A comparison of Sommerfeld coefficient and maximum instantaneous d-shell moment in crystals of space group P4/mmm

The table gives calculated values of the Sommerfeld coefficient and maximum instantaneous d-shell moment for 9 crystals of space group P4/mmm. The calculations were done in w2dynamics with PBEsol+DMFT. For the relaxation of the crystal structures, PBEsol was used, a different method from the one behind these values. The DMFT results are for the paramagnetic state at 600 K. The mean atomic mass does not come from the calculations, since it is fixed by the chemical formula.

<table>
<tr><th>crystal</th><th>Sommerfeld coefficient γ (mJ/(K²·mol of atoms))</th><th>mean atomic mass (u)</th><th>max. instantaneous moment of a d shell (μB)</th></tr>
<tr><td>Ti4Al3CoCu8</td><td>3.7</td><td>52.48</td><td>1.69</td></tr>
<tr><td>Mn6AlGa</td><td>18.1</td><td>53.29</td><td>2.45</td></tr>
<tr><td>NbV3</td><td>5.7</td><td>61.43</td><td>1.96</td></tr>
<tr><td>V3Mo</td><td>4.5</td><td>62.19</td><td>1.92</td></tr>
<tr><td>ZrGa5Co</td><td>1.0</td><td>71.25</td><td>1.34</td></tr>
<tr><td>TaNbFe6</td><td>9.8</td><td>76.12</td><td>1.90</td></tr>
<tr><td>Sc2CoPb</td><td>2.3</td><td>89.01</td><td>1.44</td></tr>
<tr><td>Co2NiIr</td><td>11.2</td><td>92.19</td><td>1.62</td></tr>
<tr><td>HfAlPd2</td><td>1.6</td><td>104.58</td><td>0.74</td></tr>
</table>

On the whole, the Sommerfeld coefficient tends to be larger where the maximum instantaneous d-shell moment is larger. V3Mo and Co2NiIr go against this tendency. V3Mo has the larger maximum instantaneous d-shell moment of the two (1.92 μB against 1.62 μB), but its Sommerfeld coefficient (4.5 mJ/(K²·mol of atoms)) is smaller than that of Co2NiIr (11.2 mJ/(K²·mol of atoms)).